Let's start with the table. It holds the volume per atom, formation energy and density of 16 crystals of space group Pmm2 that contain silicon, all computed with PBEsol in VASP 6.6.1.

| crystal | volume per atom (Å³) | formation energy (eV/atom) | density (g/cm³) |
|---|---|---|---|
| SiSn2Pb | 32.130 | 0.2290 | 6.11 |
| ZrSi3Ge2C2 | 15.919 | 0.1378 | 4.50 |
| Si5Ge2Sn5 | 26.076 | 0.1171 | 4.67 |
| Nb2W2Si3Ge | 15.303 | -0.2250 | 9.64 |
| ZrHfV2Si2Ge2 | 15.858 | -0.3679 | 7.50 |
| TaVSi2 | 14.278 | -0.3769 | 8.38 |
| Ti2TaWSi4 | 14.835 | -0.4000 | 8.02 |
| TiNb2VSi4 | 14.659 | -0.4385 | 5.62 |
| Ni6Si5Ge | 11.583 | -0.4925 | 6.75 |
| ZrTi2NbSi4 | 15.334 | -0.5563 | 5.31 |
| Co2NiPtSi4 | 11.939 | -0.5565 | 8.41 |
| CoNiSi2 | 11.085 | -0.5614 | 6.51 |
| BaCaAu2Si2 | 24.242 | -0.6024 | 7.16 |
| ZrTi2VSi8 | 14.236 | -0.6074 | 4.50 |
| HfTi3Si8 | 14.427 | -0.6650 | 5.24 |
| ZrHfSiGeS2 | 16.692 | -1.2587 | 7.20 |

Sorting by volume per atom tells you little about the density. The two don't follow each other in any obvious way in this set. Everything here follows from one relation: density is mean atomic mass divided by volume per atom. Using u and Å³, we multiply by 1.6605 to get g/cm³. For TaVSi2 and ZrTi2VSi8 the volume per atom is almost equal, 14.278 Å³ versus 14.236 Å³. The density is not: 8.38 g/cm³ versus 4.50 g/cm³.

It is worth remembering that some of these crystals exist only on paper, and calculations of this kind do not show which of them can be made.